Computed values of lattice parameter a and density for crystals with the bcc structure

The table below lists the lattice parameter a and density of 10 crystals with the bcc structure, all of which were calculated with revPBE+D3(BJ) in VASP.

| crystal | a (Å) | density (g/cm³) |
|---|---|---|
| Zn | 3.04 | 7.7 |
| Se | 3.36 | 6.9 |
| Fe | 2.80 | 8.5 |
| Pd | 3.07 | 12.2 |
| Sn | 3.72 | 7.7 |
| Mo | 3.12 | 10.5 |
| Hf | 3.50 | 13.9 |
| W | 3.15 | 19.5 |
| Pb | 3.90 | 11.6 |
| In | 3.73 | 7.3 |

The lattice parameter a ranges from 2.80 Å for Fe, which has the smallest lattice parameter a, up to 3.90 Å for Pb, which has the largest lattice parameter a. Comparing the density with the lattice parameter a, no clear relation between the two can be seen for these crystals.